Band gap, mean nearest-neighbour distance and electronic permittivity of crystals of 5 elements from calculation

Calculations with PBEsol in the unnamed plane-wave code provided the band gap, mean nearest-neighbour distance and electronic permittivity of the 6 crystals of 5 elements listed here.

```
crystal,band gap (eV),mean nearest-neighbour distance (Å),electronic relative permittivity
GaAg2BSeS3 (P1),1.39,2.13,8.345
ScAlCuAgS4 (I-4),1.54,2.32,7.343
CaLiMg3B3N6 (R-3m),2.20,1.68,4.750
Li2AlInSeS3 (P1),2.63,2.34,5.008
NaLi2TaSe3S (Cm),2.66,2.43,3.025
Cs3Rb3IBr2Cl3 (Cmm2),4.11,3.47,3.055
```

The mean nearest-neighbour distance and the band gap tend to rise together: a larger mean nearest-neighbour distance usually comes with a larger band gap. GaAg2BSeS3 and CaLiMg3B3N6 run against this tendency. The mean nearest-neighbour distance is 2.13 Å for GaAg2BSeS3 and 1.68 Å for CaLiMg3B3N6, but the band gap of GaAg2BSeS3, 1.39 eV, is smaller than that of CaLiMg3B3N6, 2.20 eV. The mean nearest-neighbour distance hardly distinguishes ScAlCuAgS4 from Li2AlInSeS3, at 2.32 Å and 2.34 Å. The band gap, at 1.54 eV and 2.63 eV, does. Of the crystals listed, Cs3Rb3IBr2Cl3 has the largest mean nearest-neighbour distance (3.47 Å) and CaLiMg3B3N6 the smallest (1.68 Å).